The table lists 17 crystals that contain germanium. For each, the formation energy and volume per atom come from r2SCAN calculations run in the unnamed code.

```
crystal              formation energy (eV/atom)  volume per atom (Å³)
Zr2Si4Ge5C (P3m1)                          0.31                  19.2
GeSe (CsCl type)                           0.30                  20.7
GeSn (F222)                                0.29                  23.2
Si3Ge5Pb2 (I-4m2)                          0.18                  25.0
OsGe (P2_13)                               0.12                  14.7
NbWSi2Ge2 (Amm2)                          -0.20                  14.8
Pt2SiGe3 (Pn-3m)                          -0.29                  17.6
Co4Si3Ge (P2_1)                           -0.36                  10.9
TaRuGe (P-6m2)                            -0.36                  15.3
NbRuGe (P-6m2)                            -0.42                  15.3
ScGeBiTe4 (Cccm)                          -0.49                  31.6
PdPt5Si5Ge (Pm)                           -0.55                  14.7
PdPt7Si7Ge (Pm)                           -0.65                  15.2
SrLaPd4Ge4 (P4/mmm)                       -0.81                  19.7
LuAuGe (P6_3mc)                           -0.83                  19.9
ThGeTe (I4/mmm)                           -1.14                  27.4
Si2GeO6 (C222)                            -2.57                  14.5
```

Across these crystals, the volume per atom says little about the formation energy.